This table gives computed minimum direct gap, volume per atom and density for 8 crystals of space group Cc. The calculations used r2SCAN as implemented in the unnamed plane-wave code.

```
crystal	minimum direct gap (eV)	volume per atom (Å³)	density (g/cm³)
Cs3La3Si2I4	0.791	45.5	4.2
AgHgAsTe3	1.140	30.8	6.9
Ag2GeS3	0.878	22.2	4.8
AgHgAsO3	1.935	15.1	7.9
SiSnN2O	2.935	14.9	4.3
Ge3Sn3N8	1.647	14.4	5.6
TiSiN2O	2.841	14.0	2.8
SiGeN2O	4.506	12.8	3.8
```

At 4.506 eV, SiGeN2O shows the largest minimum direct gap of the set. Cs3La3Si2I4 shows the smallest, with 0.791 eV. A larger volume per atom usually goes with a smaller minimum direct gap in this set. An exception appears for AgHgAsTe3 and Ag2GeS3. Their volumes per atom are 30.8 Å³ and 22.2 Å³, so the volume per atom of AgHgAsTe3 is larger. Their minimum direct gaps are 1.140 eV and 0.878 eV, so the minimum direct gap of AgHgAsTe3 is larger.